I ran PBEsol calculations in VASP 6.6.1 for 8 crystals that contain hafnium, and the table gives the effective hole mass and mean nearest-neighbour distance that came out of them.

```
crystal             hole mass (mₑ)  mean nearest-neighbour distance (Å)
Hf3SnO8 (I-42m)                1.4                               2.0308
HfP2S6 (Fdd2)                  1.5                               2.0820
HfSnSO2 (P4/mmm)               0.1                               2.3027
HfTiO4 (P-42_1m)               2.3                               1.9694
Hf2NiPtSn2 (R3m)               0.5                               2.6314
CaHfSnPbO6 (Pmm2)              0.7                               2.1193
BaSc2HfO6 (Pmc2_1)             1.5                               2.1256
HfSn3O8 (C2/m)                 1.5                               2.0657
```

I find the largest mean nearest-neighbour distance for Hf2NiPtSn2, 2.6314 Å, and the smallest for HfTiO4, 1.9694 Å. Crystals with a larger effective hole mass mostly have a smaller mean nearest-neighbour distance. The tendency does not hold for HfP2S6 and Hf3SnO8. The effective hole mass of HfP2S6 is 1.5 mₑ and that of Hf3SnO8 is 1.4 mₑ, but the mean nearest-neighbour distance of HfP2S6, 2.0820 Å, is larger than the 2.0308 Å of Hf3SnO8.